The density of states near the Fermi level and net spin moment per atom of 11 crystals of three elements were computed at the HISS level with the unnamed plane-wave code. The table below collects the results. All structures used here had been relaxed beforehand with PBEsol. Mean atomic masses were taken from the formulas and did not come from the calculations.

| crystal | DOS within 0.2 eV of the Fermi level (states/eV per atom) | mean atomic mass (u) | net moment per atom (μB) |
|---|---|---|---|
| MnNiSi (P6_3/mmc) | 0.2 | 47.24 | 1.319 |
| MnCoGe (P6_3/mmc) | 0.2 | 62.17 | 1.503 |
| MnNiSn (P6_3/mmc) | 0.2 | 77.45 | 1.392 |
| MnNiGe (P6_3/mmc) | 0.2 | 62.09 | 1.358 |
| MnPtGe (P6_3/mmc) | 0.2 | 107.55 | 1.423 |
| MnGaNi (P6_3/mmc) | 0.2 | 61.12 | 1.441 |
| MnAlGe (P4/nmm) | 0.3 | 51.52 | 1.094 |
| MnRuGe (P6_3/mmc) | 0.3 | 76.21 | 1.212 |
| Sc2GaCo (P4/mmm) | 0.3 | 54.64 | 0.293 |
| MnInPd2 (Heusler) | 0.3 | 95.65 | 1.187 |
| Sc2AlCo (P4/mmm) | 0.3 | 43.96 | 0.291 |

The calculated net spin moment per atom was largest for MnCoGe (1.503 μB) and smallest for Sc2AlCo (0.291 μB). Net spin moment per atom and density of states near the Fermi level tended to move in opposite directions: where the net spin moment per atom was larger, the density of states near the Fermi level was mostly lower. For MnNiSi 1.319 μB, MnNiGe 1.358 μB, MnNiSn 1.392 μB, in which one element moved down its group, the net spin moment per atom went up at every step.